**Crystals of space group P-4m2: band gap, density and net spin moment per atom**

This entry gives band gap, density and net spin moment per atom for 6 crystals of space group P-4m2. The values come from optB88-vdW calculations in SIESTA 5.4.2.

| crystal | band gap (eV) | density (g/cm³) | net moment per atom (μB) |
|---|---|---|---|
| Mn3SnO | 0.0 | 6.86 | 0.00 |
| CoCuSe2 | 0.0 | 5.84 | 0.55 |
| Mn3SnC | 0.0 | 7.90 | 0.00 |
| ZnCoSe2 | 0.0 | 5.33 | 0.66 |
| Mn3SnN | 0.0 | 7.96 | 0.00 |
| CdCoSe2 | 0.0 | 5.66 | 0.73 |

There is a tendency here. Crystals with a larger net spin moment per atom usually have a lower density. CdCoSe2 goes against this: its net spin moment per atom is larger than that of ZnCoSe2 (0.73 μB against 0.66 μB), yet its density is higher (5.66 g/cm³ against 5.33 g/cm³). Mn3SnN has the highest density in the table, 7.96 g/cm³. ZnCoSe2 has the lowest density, 5.33 g/cm³.